We calculate the density of states near the Fermi level and change in volume per atom of 14 point defects in crystals that contain copper with PBE in Quantum ESPRESSO 7.5 and collect the values in the table below.

| crystal | crystal structure | defect | DOS within 0.4 eV of the Fermi level (states/eV per atom) | change in volume (%) |
|---|---|---|---|---|
| SrCu2Sb2 | P4/nmm | 25% Au | 0.284 | 4.1 |
| LiCu2P2 | I4/mmm | 25% S | 0.212 | 3.0 |
| MgZrCu2C2 | P4/mmm | 25% N | 0.416 | -1.3 |
| Hf2CuSb3 | P-4m2 | Mg-doped, cell of 24 atoms | 0.522 | 1.6 |
| Cu2Pt | Immm | 11.1% Ni | 0.526 | -1.4 |
| Al3CuPt | P-3m1 | Pb-doped, cell of 30 atoms | 0.233 | 2.8 |
| CuO | P4_2/mmc | 25% N | 0.461 | -1.8 |
| ZnCu | CsCl type | Al-doped, cell of 32 atoms | 0.256 | 0.1 |
| AlCuPt2 | P4/mmm | 25% Sn | 0.239 | 3.3 |
| CuAu5Sn6 | P-3m1 | 6.67% Pd | 0.351 | -1.0 |
| Zn3Cu3P4 | P-43m | 25% S | 0.364 | 1.4 |
| CuAu7 | Fm-3m | Pt-doped, cell of 32 atoms | 0.304 | 0.3 |
| AlInCu | Amm2 | 8.33% Hg | 0.338 | 0.1 |
| LaCu2Ge2 | I4/mmm | Zn-doped, cell of 25 atoms | 0.335 | 0.2 |

Of all entries, Cu2Pt with 11.1% Ni reaches the highest density of states near the Fermi level (0.526 states/eV per atom), while LiCu2P2 with 25% S stays at the lowest (0.212 states/eV per atom). In most pairs of crystals, the one with the larger change in volume per atom has the lower density of states near the Fermi level. Mg-doped Hf2CuSb3 and Al-doped ZnCu go against this tendency: Mg-doped Hf2CuSb3 has the larger change in volume per atom (1.6 % against 0.1 %), yet its density of states near the Fermi level is higher (0.522 states/eV per atom against 0.256 states/eV per atom). We split the table: the 3 crystals that contain aluminium average 0.270 states/eV per atom in density of states near the Fermi level, the others 0.366 states/eV per atom.